**Calculated effective electron mass and minimum optical phonon frequency of crystals that contain bromine**

For 11 crystals that contain bromine we calculated the effective electron mass and minimum optical phonon frequency with GFN1-xTB, running tblite, and the results are summarised below.

```
crystal      structure  electron mass (mₑ)  min. optical phonon at Γ (cm⁻¹)
LiAg3Br2Cl2       P4mm                0.66                           −70.16
Ag5Br4F         I4/mmm                0.87                           −47.57
Ag4Br3Cl         Pm-3m                0.65                            19.35
Cu2BrCl           P3m1                0.38                            22.09
Ag3BrCl2          Immm                0.70                            29.44
NaAg4Br5          C2/m                0.52                            31.82
Ag3IBr2          P-3m1                0.49                            38.31
Ag3Br2Cl         P-3m1                0.66                            47.15
Cu4Br3Cl         Pm-3m                0.25                            49.81
Cu2HgBr4         I-42m                0.39                            51.43
Cu3BrCl2          Immm                0.27                            67.10
```

At the top end, Cu3BrCl2 reaches a minimum optical phonon frequency of 67.10 cm⁻¹, and at the bottom end LiAg3Br2Cl2 has −70.16 cm⁻¹. The minimum optical phonon frequency generally runs against the effective electron mass: where one is larger, the other is usually lower.

Compare Ag3Br2Cl and Cu2BrCl: 0.66 mₑ against 0.38 mₑ for the effective electron mass, but 47.15 cm⁻¹ against 22.09 cm⁻¹ for the minimum optical phonon frequency, so the minimum optical phonon frequency of Ag3Br2Cl is higher despite its larger effective electron mass. Likewise, Ag3BrCl2 has a larger effective electron mass than Ag4Br3Cl (0.70 mₑ and 0.65 mₑ respectively), although the minimum optical phonon frequency of Ag3BrCl2, 29.44 cm⁻¹, is higher than that of Ag4Br3Cl, 19.35 cm⁻¹. Of the crystals listed, 4 contain copper. Their mean minimum optical phonon frequency is 47.61 cm⁻¹, compared with 6.91 cm⁻¹ for the rest. A negative frequency in this table marks an imaginary phonon mode, and a structure with one is not stable in this form.